### Ionisation energy, band gap and electron affinity of sheets that contain sulfur

Here we give calculated ionisation energy, band gap and electron affinity for 10 sheets that contain sulfur. All values come from HSEsol runs in VASP 6.6.1. All crystal structures used here come from an earlier relaxation with PBE+D3(BJ).

```
crystal                         form  ionisation energy (eV)  band gap (eV)  electron affinity (eV)
In2S3          turned 180°, S over S                    7.49            1.7                    5.82
ZrS2     parallel, S over a deeper S                    6.94            1.7                    5.20
Al2SeS                  single layer                    6.65            2.8                    3.88
TaReS4                  single layer                    6.58            1.9                    4.68
HfSeS                   single layer                    6.36            1.4                    4.95
MoS2              parallel, S over S                    6.18            2.2                    4.01
WS2               parallel, S over S                    5.96            2.2                    3.72
TiS3                        2 layers                    5.88            1.1                    4.80
WMoS4                       2 layers                    5.82            1.8                    3.98
PtS2                        5 layers                    5.73            0.7                    4.98
```

Crystals with a larger electron affinity tend to have a smaller band gap. Compare In2S3 and TiS3: In2S3 has the larger electron affinity, 5.82 eV against 4.80 eV, yet its band gap of 1.7 eV is larger than the 1.1 eV found for TiS3. The largest band gap in the table belongs to Al2SeS (2.8 eV), the smallest to PtS2 (0.7 eV).